### Calculated formation energy, density and mean nearest-neighbour distance for crystals of three elements

The table below lists the formation energy, density and mean nearest-neighbour distance of 10 crystals of three elements. All values were calculated with MACE-MPA-0 in MACE.

```
crystal          structure  formation energy (eV/atom)  density (g/cm³)  mean nearest-neighbour distance (Å)
HfTi3O8               C222                     -3.3329              5.0                                1.962
YScO3     cubic perovskite                     -3.2057              4.7                                2.175
LaGaO3              I4/mcm                     -2.8291              7.1                                2.091
Si3GeO8               Imm2                     -2.5184              4.6                                1.788
TiW2N3               P-6m2                     -0.7045             12.8                                2.153
ZnHgSe2                 Cm                     -0.4461              6.5                                2.548
ScAlAg2            Heusler                     -0.3288              6.6                                2.862
HgPb2Te3              Immm                     -0.2721              8.3                                3.173
Ga2AsP                C2/m                     -0.2499              4.6                                2.371
SiGe3Sn4                Pm                      0.0752              5.2                                2.541
```

As a rule, crystals with a higher formation energy also have a larger mean nearest-neighbour distance, though the tendency is not strict. One exception is Si3GeO8. Its formation energy is higher than that of YScO3 (-2.5184 eV/atom against -3.2057 eV/atom), yet its mean nearest-neighbour distance is smaller (1.788 Å against 2.175 Å). Another case that does not follow the tendency involves Ga2AsP and ZnHgSe2. With -0.2499 eV/atom, the formation energy of Ga2AsP is higher than the -0.4461 eV/atom of ZnHgSe2, while the mean nearest-neighbour distance of Ga2AsP is smaller, 2.371 Å against 2.548 Å. A mean formation energy of -2.9715 eV/atom is found for the 4 crystals that contain oxygen, against -0.3210 eV/atom for all other crystals in the table. Of the crystals listed, SiGe3Sn4 has the highest formation energy, at 0.0752 eV/atom, and HfTi3O8 has the lowest formation energy, at -3.3329 eV/atom.